### Maximum atomic spin moment and maximum gap near the Fermi level for a set of bismuth-doped crystals

For 12 bismuth-doped crystals, the maximum atomic spin moment and maximum gap near the Fermi level were calculated with HSE06 using VASP, and the results are collected in the table below. The calculations were performed on crystal structures that had first been relaxed with r2SCAN.

```
crystal    crystal structure                      defect  max. spin moment of an atom (μB)  max. gap near the Fermi level (eV)
MnF2                P4_2/mnm  Bi-doped, cell of 24 atoms                             4.637                                2.53
MgRhF6                   R-3  Bi-doped, cell of 32 atoms                             0.788                                1.85
Cu2O                   Pn-3m  Bi-doped, cell of 24 atoms                             0.526                                0.37
CaSiO3      cubic perovskite  Bi-doped, cell of 40 atoms                             0.361                                3.55
BeS              zinc blende  Bi-doped, cell of 54 atoms                             0.339                                1.89
Mg2InCuS4              I-42m  Bi-doped, cell of 32 atoms                             0.328                                0.66
BeCd3S4                P-43m  Bi-doped, cell of 32 atoms                             0.306                                0.91
GeS2                    Fdd2  Bi-doped, cell of 36 atoms                             0.228                                1.83
Zr3TiO8                P-43m  Bi-doped, cell of 48 atoms                             0.213                                1.89
ZrGeO4                I4_1/a  Bi-doped, cell of 24 atoms                             0.208                                2.44
Mg2GeO4               spinel  Bi-doped, cell of 56 atoms                             0.174                                1.92
PtN2                    Pa-3  Bi-doped, cell of 24 atoms                             0.101                                0.83
```

There is no evident relation in this table between the maximum gap near the Fermi level of a crystal and its maximum atomic spin moment. Among these crystals, the maximum atomic spin moment is largest for Bi-doped MnF2 (4.637 μB) and smallest for Bi-doped PtN2 (0.101 μB).